The table lists distance to the site's neighbours and density of states near the Fermi level for 10 point defects in crystals that contain hafnium. All values were calculated at the r2SCAN level with VASP.

\begin{tabular}{lrrrr}
\hline
crystal & crystal structure & defect & mean distance to neighbours (Å) & DOS within 0.4 eV of the Fermi level (states/eV per atom) \\
\hline
HfNbCN & R3m & 25\% O & 2.389 & 0.249 \\
Hf2TiNb3N6 & P3m1 & Se-doped, cell of 48 atoms & 2.432 & 0.307 \\
HfTiW4 & F-43m & 6.25\% Nb & 2.682 & 0.464 \\
HfN & rock salt & 25\% Li & 2.220 & 0.113 \\
HfC & rock salt & Bi-doped, cell of 32 atoms & 2.424 & 0.195 \\
HfZn2 & cubic Laves & 12.5\% Ta & 3.016 & 0.847 \\
Hf8C5 & R-3m & 3.12\% Zr & 2.293 & 0.378 \\
Hf2Ir & I4/mcm & 12.5\% Ag & 2.840 & 0.907 \\
Hf3Al2WC2 & P3m1 & 25\% Si & 2.600 & 0.377 \\
Hf3Nb2C5 & R-3m & 16.7\% Sc & 2.339 & 0.241 \\
\hline
\end{tabular}

The largest distance to the site's neighbours in the table is that of HfZn2 with 12.5% Ta (3.016 Å), the smallest that of HfN with 25% Li (2.220 Å). In most cases, the higher the density of states near the Fermi level, the larger the distance to the site's neighbours. The tendency does not hold for Hf8C5 with 3.12% Zr compared with Bi-doped HfC. Although Hf8C5 with 3.12% Zr has the higher density of states near the Fermi level (0.378 states/eV per atom, against 0.195 states/eV per atom for Bi-doped HfC), its distance to the site's neighbours of 2.293 Å is smaller than the 2.424 Å of Bi-doped HfC. For the 3 entries that contain nitrogen, the mean distance to the site's neighbours is 2.347 Å. It is 2.599 Å for all other entries.